We start with a table of 8 crystals of space group P3m1 that contain silicon. Its columns show the c-axis product of resistivity and mean free path and lattice parameter c, each calculated with VASP 6.6.1 at the PBEsol level.

| crystal | c-axis product of resistivity and mean free path (×10⁻¹⁶ Ω m²) | c (Å) |
|---|---|---|
| TiMoSi | 19.136 | 5.6300 |
| HfNbSi | 18.344 | 5.5982 |
| TaVSi | 16.424 | 5.4952 |
| WMoSiGe | 13.725 | 7.1071 |
| VMoSiC | 13.333 | 6.6211 |
| AuPdSiSb | 11.977 | 5.6085 |
| WMoSiC | 11.253 | 6.5080 |
| NiPtSi3 | 9.805 | 5.5786 |

The largest c-axis product of resistivity and mean free path in this table is that of TiMoSi, 19.136 ×10⁻¹⁶ Ω m², while the smallest is that of NiPtSi3, 9.805 ×10⁻¹⁶ Ω m². Sorting the table by c-axis product of resistivity and mean free path does not put the lattice parameter c into any recognisable order.

Calculations of this kind do not tell us whether all of these crystals can actually be made, and some exist only on paper.